Here are the calculated effective electron mass, band gap and mean nearest-neighbour distance for 10 crystals of space group I4mm, obtained with PBE in VASP 6.6.1.

```
crystal       electron mass (mₑ)  band gap (eV)  mean nearest-neighbour distance (Å)
ZrHfPb2O6                  0.333           2.25                               2.1486
Sr2CaTi2O7                 0.612           1.84                               2.0959
Ge5Te2SeS2                 0.204           0.37                               2.6136
SrLaInO4                   0.384           2.88                               2.1890
Sr2CaHf2O7                 0.515           3.60                               2.1719
Sr2CaZr2O7                 0.542           3.14                               2.1849
Cs2InBiBrCl5               0.294           1.40                               2.9862
ScBiSO2                    0.492           1.69                               2.3526
LaYMgO4                    0.562           2.83                               2.0800
La3BiCl4O4                 0.777           3.97                               2.6177
```

The effective electron mass ranges from 0.204 mₑ for Ge5Te2SeS2 to 0.777 mₑ for La3BiCl4O4. As a tendency, a larger band gap goes with a larger effective electron mass. An exception is SrLaInO4: its band gap is larger than that of Sr2CaTi2O7 (2.88 eV against 1.84 eV), yet its effective electron mass is smaller (0.384 mₑ against 0.612 mₑ).